### Worked example: band gap and mean nearest-neighbour distance of single layers that contain oxygen

The following table contains calculated values of band gap and mean nearest-neighbour distance for 14 single layers that contain oxygen. The calculations were carried out in the unnamed code with r2SCAN.

```
crystal     band gap (eV)  mean nearest-neighbour distance (Å)
ReWO6               0.000                                 1.79
CdGeSn2O4           1.603                                 2.08
MgGeSn4O6           2.877                                 2.07
CrIO                0.901                                 2.22
CdSnO2              1.907                                 2.20
CuSnO2              0.000                                 2.00
CrClO               1.642                                 2.09
CrBrO               1.411                                 2.14
MgSnO2              2.807                                 2.04
VClO                0.238                                 2.10
Ta2MoO8             2.245                                 1.81
MgSn5O6             3.018                                 2.11
NbO2                0.000                                 2.07
MgGe3Sn2O6          3.002                                 2.05
```

For the 4 crystals that contain magnesium, the band gap averages 2.926 eV. The remaining crystals average 0.995 eV. If the band gap and the mean nearest-neighbour distance of the crystals are compared, no clear pattern is found.